We run VASP 6.6.1 with PBE+D3(BJ) on 13 crystals that contain sulfur and report their calculated density, volume per atom and net spin moment per atom in the table.

```
crystal     structure  density (g/cm³)  volume per atom (Å³)  net moment per atom (μB)
VRe3Se3S5        P3m1            8.005                  17.4                     0.011
Nb3MoSe4S4       P3m1            5.777                  19.6                     0.023
NbReSe3S         P3m1            7.733                  19.6                     0.030
ReWSe3S          P3m1            9.396                  18.8                     0.059
VW3Te4S4         P3m1            8.465                  20.3                     0.059
NbVW2Se4S4      P-6m2            7.089                  18.7                     0.062
Ti2VMoS8         P3m1            3.931                  17.6                     0.065
VW2MoS8          P3m1            6.228                  17.1                     0.065
TiVMo2S8        P-6m2            4.373                  17.3                     0.067
TiVS4            P2/m            3.729                  16.9                     0.072
ReSnS4         P2_1/m            6.002                  20.0                     0.092
VSnS4           P-6m2            4.362                  18.9                     0.109
VSn2S6           C2/m            4.323                  20.5                     0.112
```

Sorting by the volume per atom leaves the density without any clear pattern. The density in g/cm³ is 1.6605 times the mean atomic mass in u divided by the volume per atom in Å³. The volume per atom reaches its maximum for VSn2S6 (20.5 Å³) and its minimum for TiVS4 (16.9 Å³). The volume per atom barely separates ReWSe3S (18.8 Å³) from NbVW2Se4S4 (18.7 Å³), yet their density differs clearly, at 9.396 g/cm³ and 7.089 g/cm³. Averaged over the 3 crystals that contain titanium, the volume per atom comes to 17.3 Å³, against 19.1 Å³ for the rest.